The table below lists the volume per atom, maximum zone-centre phonon frequency without LO shift and minimum optical phonon frequency of 8 crystals that contain carbon. I calculated all values with PBE in VASP.

```
crystal,volume per atom (Å³),"max. phonon at Γ, no LO shift (cm⁻¹)",min. optical phonon at Γ (cm⁻¹)
HfTaNbC3 (I4mm),11.63,631.0,140
HfTa2C3 (I4/mmm),11.61,638.1,137
NbVC2 (P4/mmm),10.27,653.1,219
NbSiC2 (R3m),12.40,681.8,142
Ta2WCN2 (Amm2),11.51,739.0,146
TiSi2C3 (I-4m2),11.41,807.8,214
CaAl2C2 (P2/m),14.80,863.6,158
KCaCO3F (P-6m2),14.88,1429.5,77
```

The volumes per atom range from 10.27 Å³ for NbVC2 up to 14.88 Å³ for KCaCO3F. As a rule of thumb, the minimum optical phonon frequency and the volume per atom pull in opposite directions here: where the minimum optical phonon frequency is higher, the volume per atom tends to be smaller. CaAl2C2 and HfTa2C3 break the pattern. With 158 cm⁻¹, CaAl2C2 has the higher minimum optical phonon frequency (against 137 cm⁻¹ for HfTa2C3), while its volume per atom of 14.80 Å³ is larger than the 11.61 Å³ of HfTa2C3. Splitting the table in two, I get a mean volume per atom of 11.43 Å³ for the 3 crystals that contain niobium and of 12.84 Å³ for the rest.